### Calculated distance to the site's neighbours and change in volume per atom for point defects in crystals that contain boron

Let's look at 10 point defects in crystals that contain boron. We use UPET with PET-OMat-S to calculate their distance to the site's neighbours and change in volume per atom, and the table sums them up.

| crystal | crystal structure | defect | mean distance to neighbours (Å) | change in volume (%) |
|---|---|---|---|---|
| MoB2 | P6_3/mmc | 12.5% C | 1.7077 | -0.9 |
| Mn2AlB2 | Cmmm | Fe-doped, cell of 25 atoms | 2.1387 | 0.0 |
| FeNiB2 | Pmn2_1 | 25% Mn | 2.1316 | 0.6 |
| LuNi2B2C | I4/mmm | 25% Cu | 2.1628 | 1.3 |
| NbB2 | P6/mmm | 2.78% Al | 2.0078 | 2.3 |
| LaRh3B | Pm-3m | 12.5% Al | 2.3306 | 2.9 |
| NbB | Cmcm | Ga-doped, cell of 28 atoms | 2.1339 | 3.3 |
| BAs | zinc blende | In-doped, cell of 54 atoms | 2.4221 | 3.5 |
| CuBC4N4 | P-43m | Ag-doped, cell of 40 atoms | 2.2276 | 4.4 |
| MgBC | P-6m2 | 8.33% Cl | 2.1985 | 5.3 |

If we scan the distance to the site's neighbours column, In-doped BAs comes out on top and MoB2 with 12.5% C ends up at the bottom. The table shows a clear tendency. Crystals whose distance to the site's neighbours is larger mostly have a change in volume per atom that is larger too.

Fe-doped Mn2AlB2 breaks this: its distance to the site's neighbours is 2.1387 Å against 2.0078 Å for NbB2 with 2.78% Al, so it has the larger distance to the site's neighbours, yet its change in volume per atom of 0.0 % is smaller than the 2.3 % of NbB2 with 2.78% Al. Another pair that doesn't fit is LuNi2B2C with 25% Cu and Ga-doped NbB. If you put their numbers side by side, the distance to the site's neighbours is 2.1628 Å for LuNi2B2C with 25% Cu and 2.1339 Å for Ga-doped NbB, so LuNi2B2C with 25% Cu has the larger distance to the site's neighbours. The change in volume per atom, though, is 1.3 % for LuNi2B2C with 25% Cu and 3.3 % for Ga-doped NbB, which makes it smaller for LuNi2B2C with 25% Cu. With 2.1387 Å for Fe-doped Mn2AlB2 and 2.1339 Å for Ga-doped NbB, the distance to the site's neighbours barely differs, yet we get 0.0 % and 3.3 % for the change in volume per atom.